# Summary of mean nearest-neighbour distance and density for crystals that contain cadmium

Calculations with PBEsol, carried out in VASP 6.6.1, provide the mean nearest-neighbour distance and density of the 14 crystals that contain cadmium listed below. The mean atomic mass is not a calculated result. It follows directly from the chemical formula. Whether all of these crystals can be made is not shown by calculations of this kind. Several may exist only on paper.

```json
[
  {"crystal": "CdPb2Se2S", "structure": "Immm", "mean atomic mass (u)": 119.47, "mean nearest-neighbour distance (Å)": 2.8230, "density (g/cm³)": 7.74},
  {"crystal": "SrHfZn2Cd2Sb4", "structure": "P2/m", "mean atomic mass (u)": 110.87, "mean nearest-neighbour distance (Å)": 2.8174, "density (g/cm³)": 7.46},
  {"crystal": "Cd4SO3", "structure": "Pm-3m", "mean atomic mass (u)": 66.21, "mean nearest-neighbour distance (Å)": 2.4539, "density (g/cm³)": 7.44},
  {"crystal": "CdHg3Te3Se", "structure": "R3m", "mean atomic mass (u)": 146.99, "mean nearest-neighbour distance (Å)": 2.7296, "density (g/cm³)": 7.38},
  {"crystal": "TaVCdO6", "structure": "P-1", "mean atomic mass (u)": 48.92, "mean nearest-neighbour distance (Å)": 1.8377, "density (g/cm³)": 6.47},
  {"crystal": "CdCu2GeTe4", "structure": "I-42m", "mean atomic mass (u)": 102.82, "mean nearest-neighbour distance (Å)": 2.5891, "density (g/cm³)": 6.10},
  {"crystal": "Cd2Cu3AgGe2Te8", "structure": "C2", "mean atomic mass (u)": 105.59, "mean nearest-neighbour distance (Å)": 2.5964, "density (g/cm³)": 6.09},
  {"crystal": "Cd5Te4Se", "structure": "I-4m2", "mean atomic mass (u)": 115.14, "mean nearest-neighbour distance (Å)": 2.7647, "density (g/cm³)": 5.80},
  {"crystal": "Cd2Sn2As3P", "structure": "C2", "mean atomic mass (u)": 89.75, "mean nearest-neighbour distance (Å)": 2.5708, "density (g/cm³)": 5.47},
  {"crystal": "Zn2CdSeS2", "structure": "I-4m2", "mean atomic mass (u)": 64.38, "mean nearest-neighbour distance (Å)": 2.3872, "density (g/cm³)": 4.85},
  {"crystal": "MgCd5S6", "structure": "Cm", "mean atomic mass (u)": 64.89, "mean nearest-neighbour distance (Å)": 2.4913, "density (g/cm³)": 4.42},
  {"crystal": "Mg3CdTe4", "structure": "Amm2", "mean atomic mass (u)": 86.97, "mean nearest-neighbour distance (Å)": 2.7783, "density (g/cm³)": 4.10},
  {"crystal": "Mg3CdO4", "structure": "Pm", "mean atomic mass (u)": 31.17, "mean nearest-neighbour distance (Å)": 1.9929, "density (g/cm³)": 4.01},
  {"crystal": "Mg3Cd", "structure": "Cu3Au type", "mean atomic mass (u)": 46.33, "mean nearest-neighbour distance (Å)": 3.1135, "density (g/cm³)": 3.60}
]
```

At 7.74 g/cm³, the density of CdPb2Se2S is the highest in this set. That of Mg3Cd, at 3.60 g/cm³, is the lowest. The data indicate that mean atomic mass and density tend to increase together. A higher mean atomic mass is mostly accompanied by a higher density. One exception is Cd5Te4Se, compared with Cd4SO3. Although the mean atomic mass of Cd5Te4Se is higher (115.14 u against 66.21 u), its density (5.80 g/cm³) is lower than that of Cd4SO3 (7.44 g/cm³). Cd5Te4Se is less dense than Cd4SO3 although its atoms are heavier. The reason is that they take up more room, with a volume per atom of 32.96 Å³ against 14.78 Å³. The comparison of Cd2Sn2As3P with TaVCdO6 also runs counter to the tendency, since Cd2Sn2As3P has a higher mean atomic mass than TaVCdO6, 89.75 u against 48.92 u, but its density of 5.47 g/cm³ is lower than the 6.47 g/cm³ found for TaVCdO6. Although the atoms of Cd2Sn2As3P are heavier, its density is lower than that of TaVCdO6. This follows from the larger volume per atom: 27.25 Å³ for Cd2Sn2As3P and 12.56 Å³ for TaVCdO6. The 4 crystals that contain magnesium have a mean density of 4.03 g/cm³, compared with 6.48 g/cm³ for the remaining crystals.